## Tellurium-doped crystals: calculated maximum atomic spin moment and gap between filled and empty levels

For 12 tellurium-doped crystals, the maximum atomic spin moment and gap between filled and empty levels were determined by calculation. The method was r2SCAN and the code was GPAW 26.7.0.

```json
[
  {"crystal": "KIF4", "crystal structure": "I4/mcm", "defect": "Te-doped, cell of 24 atoms", "max. spin moment of an atom (μB)": 0.40, "gap between filled and empty levels (eV)": 1.627},
  {"crystal": "Al2O3", "crystal structure": "R-3c", "defect": "Te-doped, cell of 40 atoms", "max. spin moment of an atom (μB)": 0.40, "gap between filled and empty levels (eV)": 1.213},
  {"crystal": "KNaCl2", "crystal structure": "P4/mmm", "defect": "Te-doped, cell of 32 atoms", "max. spin moment of an atom (μB)": 0.38, "gap between filled and empty levels (eV)": 0.849},
  {"crystal": "CaCl2", "crystal structure": "Pnnm", "defect": "Te-doped, cell of 24 atoms", "max. spin moment of an atom (μB)": 0.38, "gap between filled and empty levels (eV)": 1.156},
  {"crystal": "CaF2", "crystal structure": "fluorite", "defect": "Te-doped, cell of 24 atoms", "max. spin moment of an atom (μB)": 0.85, "gap between filled and empty levels (eV)": 1.755},
  {"crystal": "CsBa2PI2", "crystal structure": "P-6m2", "defect": "Te-doped, cell of 24 atoms", "max. spin moment of an atom (μB)": 0.17, "gap between filled and empty levels (eV)": 0.000},
  {"crystal": "Li3BrCl2", "crystal structure": "Immm", "defect": "Te-doped, cell of 30 atoms", "max. spin moment of an atom (μB)": 0.34, "gap between filled and empty levels (eV)": 1.106},
  {"crystal": "CsClO3", "crystal structure": "R3m", "defect": "Te-doped, cell of 35 atoms", "max. spin moment of an atom (μB)": 0.15, "gap between filled and empty levels (eV)": 0.881},
  {"crystal": "Mg4AsBr3Cl2", "crystal structure": "P-62m", "defect": "Te-doped, cell of 30 atoms", "max. spin moment of an atom (μB)": 0.38, "gap between filled and empty levels (eV)": 0.468},
  {"crystal": "Na4AgCl5", "crystal structure": "Immm", "defect": "Te-doped, cell of 30 atoms", "max. spin moment of an atom (μB)": 0.22, "gap between filled and empty levels (eV)": 0.293},
  {"crystal": "SrClF", "crystal structure": "P4/nmm", "defect": "Te-doped, cell of 24 atoms", "max. spin moment of an atom (μB)": 0.34, "gap between filled and empty levels (eV)": 0.000},
  {"crystal": "RbKIBr", "crystal structure": "P4/mmm", "defect": "Te-doped, cell of 32 atoms", "max. spin moment of an atom (μB)": 0.36, "gap between filled and empty levels (eV)": 0.647}
]
```

Values of the maximum atomic spin moment range from 0.15 μB for Te-doped CsClO3 to 0.85 μB for Te-doped CaF2. A larger gap between filled and empty levels is, for the most part, accompanied by a larger maximum atomic spin moment. One exception is Te-doped Li3BrCl2 relative to Te-doped Mg4AsBr3Cl2. The gap between filled and empty levels is 1.106 eV for Te-doped Li3BrCl2 and 0.468 eV for Te-doped Mg4AsBr3Cl2, but the maximum atomic spin moment of Te-doped Li3BrCl2, 0.34 μB, is smaller than the 0.38 μB of Te-doped Mg4AsBr3Cl2. Among the 3 crystals that contain fluorine, the mean maximum atomic spin moment is 0.53 μB. The remaining crystals have a mean of 0.31 μB.